This table holds the maximum gap near the Fermi level, change in volume per atom and distance to the site's neighbours for 13 point defects in crystals that contain oxygen. None of it is measured: the numbers were computed with PBE, using Quantum ESPRESSO.

```
crystal    crystal structure                                                             defect  max. gap near the Fermi level (eV)  change in volume (%)  mean distance to neighbours (Å)
KNbSO2                  P4mm                                         Ba-doped, cell of 30 atoms                               1.812                -0.150                            2.946
BaTiO3                   R3m  K-doped, −1% biaxial strain in the (0001) plane, cell of 35 atoms                               2.553                -0.439                            2.880
SrTiO3      cubic perovskite                                         Cd-doped, cell of 40 atoms                               1.873                -0.556                            2.774
ZnBeO2                  P3m1                                                           11.1% In                               0.531                 2.155                            2.094
Zr3HfO8                 Immm                                         Pd-doped, cell of 24 atoms                               1.605                -1.609                            2.067
BaZrO3                  Cmmm                    25% Nb, +1.2% biaxial strain in the (110) plane                               2.675                -1.176                            2.064
AlInCdO4                 R3m                                         Sn-doped, cell of 28 atoms                               0.658                 4.086                            2.057
LuScTa2O8                 P2                                         Mo-doped, cell of 24 atoms                               2.461                -0.513                            2.001
MgZnO2                  P3m1                                                            4.17% N                               1.141                 0.102                            1.993
HfWO5                   Pmma                                         Ta-doped, cell of 28 atoms                               0.832                 1.457                            1.985
SiGe3O8                 P2/m                                                           8.33% Al                               2.162                -0.221                            1.906
HfO2                P4_2/nmc                                         Ti-doped, cell of 24 atoms                               3.516                -2.084                            1.889
MgZn5O6                 P3m1                                         Al-doped, cell of 36 atoms                               0.802                -0.181                            1.818
```

No crystal in the table has a change in volume per atom above that of Sn-doped AlInCdO4 (4.086 %) or below that of Ti-doped HfO2 (-2.084 %). If you sort by change in volume per atom, you will see the maximum gap near the Fermi level fall as the change in volume per atom rises for most of the crystals, though not for every one. Take K-doped BaTiO3 (change in volume per atom -0.439 %, maximum gap near the Fermi level 2.553 eV) and Pd-doped Zr3HfO8 (change in volume per atom -1.609 %, maximum gap near the Fermi level 1.605 eV). The first has the larger change in volume per atom, but its maximum gap near the Fermi level is larger, which goes against the trend. We see the same kind of break with MgZnO2 with 4.17% N and Al-doped MgZn5O6 too. For change in volume per atom, MgZnO2 with 4.17% N has 0.102 % and Al-doped MgZn5O6 has -0.181 %, so the change in volume per atom of MgZnO2 with 4.17% N is larger. For maximum gap near the Fermi level, however, MgZnO2 with 4.17% N has 1.141 eV and Al-doped MgZn5O6 has 0.802 eV, which means the maximum gap near the Fermi level of MgZnO2 with 4.17% N is larger.